This table covers 9 crystals of three elements. For each of them it gives the density, mean nearest-neighbour distance and formation energy. The values come from PW91 calculations run in SIESTA 5.4.2.

```json
[
  {"crystal": "LuCdGe (P6_3mc)", "density (g/cm³)": 9.24, "mean nearest-neighbour distance (Å)": 2.88, "formation energy (eV/atom)": -0.3544},
  {"crystal": "HgCdTe2 (R3m)", "density (g/cm³)": 6.46, "mean nearest-neighbour distance (Å)": 2.87, "formation energy (eV/atom)": -0.3238},
  {"crystal": "La2MnGa6 (Fm-3m)", "density (g/cm³)": 6.71, "mean nearest-neighbour distance (Å)": 2.71, "formation energy (eV/atom)": -0.5513},
  {"crystal": "HfTaV4 (R-3m)", "density (g/cm³)": 9.88, "mean nearest-neighbour distance (Å)": 2.67, "formation energy (eV/atom)": -0.0280},
  {"crystal": "Zr4Si5Ge3 (Cm)", "density (g/cm³)": 5.67, "mean nearest-neighbour distance (Å)": 2.62, "formation energy (eV/atom)": -0.6120},
  {"crystal": "Al2CoRu (I4/mmm)", "density (g/cm³)": 6.97, "mean nearest-neighbour distance (Å)": 2.54, "formation energy (eV/atom)": -0.6406},
  {"crystal": "ScAuO2 (R-3m)", "density (g/cm³)": 8.08, "mean nearest-neighbour distance (Å)": 2.09, "formation energy (eV/atom)": -2.3646},
  {"crystal": "LiTaO3 (Cmcm)", "density (g/cm³)": 5.42, "mean nearest-neighbour distance (Å)": 1.92, "formation energy (eV/atom)": -2.6652},
  {"crystal": "Sc2Si2O7 (C2/m)", "density (g/cm³)": 3.32, "mean nearest-neighbour distance (Å)": 1.73, "formation energy (eV/atom)": -3.3429}
]
```

The largest mean nearest-neighbour distance in the table belongs to LuCdGe, with 2.88 Å. The smallest belongs to Sc2Si2O7, with 1.73 Å. In most pairs of crystals, the one with the larger mean nearest-neighbour distance also has the higher formation energy. An exception appears with LuCdGe and HfTaV4. With 2.88 Å, LuCdGe has the larger mean nearest-neighbour distance, while HfTaV4 has 2.67 Å. The formation energy of LuCdGe, −0.3544 eV/atom, is lower than the −0.0280 eV/atom of HfTaV4.